Here we look at 9 films that contain lead. For each one, the band gap and surface energy were computed with PBEsol, using VASP, and the results are collected in the table.

| crystal | crystal structure | film | band gap (eV) | surface energy (J/m²) |
|---|---|---|---|---|
| Ge2SnPb2C(100) | I-4m2 | 4.2 Å | 0.00 | 0.536 |
| PtPb(10-10) | NiAs type | 11.2 Å | 0.00 | 0.752 |
| SnPb4Te5(11-20) | R-3m | 6.8 Å | 0.00 | 0.498 |
| AgSnPb(110) | Fmmm | 4.9 Å | 0.00 | 0.556 |
| CdPtPb(110) | half-Heusler | 4.6 Å | 0.00 | 0.805 |
| Pb2TeS(010) | C2/m | 4.4 Å | 1.48 | 0.229 |
| SnPb5Se6(010) | C2/m | 19.3 Å | 0.00 | 0.420 |
| Pb2SeS(11-20) | R-3m | 4.3 Å | 1.64 | 0.267 |
| RuPbO4(100) | P-42_1m | 9.5 Å | 0.00 | 0.452 |

The highest surface energy belongs to CdPtPb(110) (0.805 J/m²), the lowest to Pb2TeS(010) (0.229 J/m²). Sort the rows by band gap and the surface energy mostly drops as you go, so a larger band gap usually means a lower surface energy. Pb2SeS(11-20) and Pb2TeS(010) run against this tendency. Pb2SeS(11-20) has the larger band gap of the two (1.64 eV and 1.48 eV), while its surface energy is higher (0.267 J/m² and 0.229 J/m²).